The following table contains the lattice parameter a and lattice parameter b of 6 crystals of space group Fmm2 that contain bromine. These values were obtained by calculation with r2SCAN, run in VASP.

\begin{tabular}{lrr}
\hline
crystal & a (Å) & b (Å) \\
\hline
Cs2AgAuBr5Cl & 10.824 & 11.64 \\
Ag3SBr & 9.268 & 9.76 \\
Cs2Pb2Br5Cl & 11.306 & 12.00 \\
Cs2AgAuBr3Cl3 & 10.476 & 10.73 \\
Cs2Tl2Br3Cl3 & 11.182 & 11.67 \\
K2WBr3Cl3 & 9.714 & 10.39 \\
\hline
\end{tabular}

Of the crystals in the table, Cs2Pb2Br5Cl had the largest lattice parameter b, at 12.00 Å, and Ag3SBr the smallest, at 9.76 Å. The ranking by lattice parameter a and the ranking by lattice parameter b were identical for all crystals in the table.

Whether every one of these crystals could be synthesised was not addressed by the calculations. Some were known only as hypothetical structures.